### Computed volume per atom, elastic constant C44, elastic constant C13 and elastic constant C12 in crystals of three elements

Using SevenNet with SevenNet-l3i5, I calculated the volume per atom, elastic constant C44, elastic constant C13 and elastic constant C12 of 11 crystals of three elements, as listed below.

| crystal | structure | volume per atom (Å³) | C44 (GPa) | C13 (GPa) | C12 (GPa) |
|---|---|---|---|---|---|
| HfSnS4 | P-42_1m | 23.32 | 25.4 | 58.90 | 284.8 |
| Al2Co3Cu3 | R-3m | 11.79 | 38.8 | 98.41 | 145.6 |
| Cu2SeO | R-3m | 12.87 | 2.7 | 106.23 | 142.0 |
| Mo2GeSn | P3m1 | 20.66 | 30.7 | 78.73 | 130.0 |
| ZrWC | P3m1 | 14.59 | 77.9 | 159.50 | 114.8 |
| GaInN2 | P3m1 | 13.88 | 55.4 | 81.68 | 105.4 |
| Al4NiRu | R-3m | 16.00 | 19.8 | 85.47 | 79.6 |
| GdAgPb | P6_3/mmc | 25.66 | 23.3 | 44.68 | 55.8 |
| NaTaP2 | R-3m | 19.21 | 42.1 | 54.00 | 45.1 |
| Al2SbP | P-4m2 | 25.39 | 36.4 | 47.48 | 35.2 |
| GePb2C | R3m | 26.24 | 7.9 | 34.23 | 32.3 |

There was a general tendency for a higher elastic constant C13 to go with a smaller volume per atom. ZrWC and Al2Co3Cu3 did not fit this. The elastic constant C13 of ZrWC was higher (159.50 GPa against 98.41 GPa), but its volume per atom was larger, 14.59 Å³ against 11.79 Å³. Of all the crystals in the table, GePb2C came out with the largest volume per atom, 26.24 Å³, while Al2Co3Cu3 came out with the smallest volume per atom, 11.79 Å³.